**Crystals of space group R3: band gaps**

The table lists the band gaps of 14 crystals of space group R3, calculated with PBE+D3(BJ) in GPAW. All crystal structures had been relaxed with another method, PBEsol, before these runs. The mean atomic mass column is derived from the formula, not computed.

| crystal | band gap (eV) | mean atomic mass (u) |
|---|---|---|
| Al2GaInO6 | 3.15 | 33.5 |
| Si3Ge3N8 | 3.13 | 29.6 |
| ZnCdSi2O6 | 2.97 | 33.0 |
| MgZnSn2O6 | 2.04 | 42.3 |
| Ga5InN6 | 1.49 | 45.6 |
| Al2GeSnO6 | 1.36 | 34.1 |
| AlGa2InS6 | 0.96 | 47.4 |
| Ga8AsP7 | 0.18 | 53.1 |
| GaAu4Pb | 0.00 | 177.5 |
| InAu4Sb | 0.00 | 170.7 |
| InAgAu4 | 0.00 | 168.4 |
| AlGa2InSe6 | 0.00 | 75.5 |
| InAu4Sn | 0.00 | 170.2 |
| AlGa7As6P2 | 0.00 | 64.2 |

On the whole, the mean atomic mass is lower where the band gap is larger. Al2GaInO6 goes against this: its band gap is larger than that of Si3Ge3N8 (3.15 eV against 3.13 eV), yet its mean atomic mass is higher (33.5 u against 29.6 u). Mean band gap: 2.38 eV for the 4 crystals that contain oxygen, 0.58 eV for the others.